### Minimum direct gap, ionisation energy and electron affinity in films with (11-20) faces that contain phosphorus

SIESTA calculations with vdW-DF-cx provided the minimum direct gap, ionisation energy and electron affinity of the 7 films with (11-20) faces that contain phosphorus in the table. The crystal structures were relaxed beforehand with PBEsol, a different method from the one used for these values.

| crystal | crystal structure | film | minimum direct gap (eV) | ionisation energy (eV) | electron affinity (eV) |
|---|---|---|---|---|---|
| Ga2PN(11-20) | R3m | 3.5 Å | 2.46 | 5.570 | 3.120 |
| Al2AsP(11-20) | R3m | 3.9 Å | 2.23 | 5.708 | 3.568 |
| Al3As2P(11-20) | P3m1 | 4.0 Å | 2.25 | 5.652 | 3.590 |
| Mg3P2(11-20) | P-3m1 | 6.2 Å | 0.75 | 4.506 | 3.760 |
| In5SbP4(11-20) | R3m | 6.4 Å | 0.53 | 4.975 | 4.482 |
| B2PN(11-20) | R3m | 7.2 Å | 0.80 | 5.060 | 4.894 |
| AlGa4P5(11-20) | R3m | 5.8 Å | 0.51 | 5.337 | 4.981 |

In general, the electron affinity is smaller where the minimum direct gap is larger. Contrary to this tendency, the electron affinity of Al3As2P(11-20) (3.590 eV) is larger than that of Al2AsP(11-20) (3.568 eV), even though the minimum direct gap of Al3As2P(11-20) (2.25 eV) is larger than that of Al2AsP(11-20) (2.23 eV). The electron affinity ranges from 3.120 eV for Ga2PN(11-20) to 4.981 eV for AlGa4P5(11-20).